Notes on minimum direct gaps of crystals that contain sulfur

For 9 crystals that contain sulfur I calculated the minimum direct gaps with HSE06, using VASP. The results are in the table. Before these calculations I had relaxed all crystal structures with PBE+D3(BJ). The mean atomic mass in the table is not a calculated result. It follows from the formula.

| crystal | structure | mean atomic mass (u) | minimum direct gap (eV) |
|---|---|---|---|
| CuSbS2 | Pnma | 62.36 | 1.857 |
| HfS2 | Pa-3 | 80.87 | 1.452 |
| SnS2 | Fd-3m | 60.94 | 2.069 |
| HfSeS | P2_1/m | 96.51 | 1.448 |
| Se5S | C2 | 71.15 | 1.448 |
| GeS2 | CdI2 type | 45.58 | 2.054 |
| WMoSe2S2 | P3m1 | 83.64 | 1.966 |
| GeS2 | Fdd2 | 45.58 | 3.518 |
| MgHgS10 | C2/m | 45.46 | 0.945 |

Of all entries, GeS2 (Fdd2) comes out with the largest minimum direct gap (3.518 eV). The smallest minimum direct gap is that of MgHgS10, at 0.945 eV. I see no clear relation between mean atomic mass and minimum direct gap in this table. GeS2 (CdI2 type) and MgHgS10 have nearly the same mean atomic mass (45.58 u and 45.46 u) but clearly different minimum direct gaps: 2.054 eV and 0.945 eV.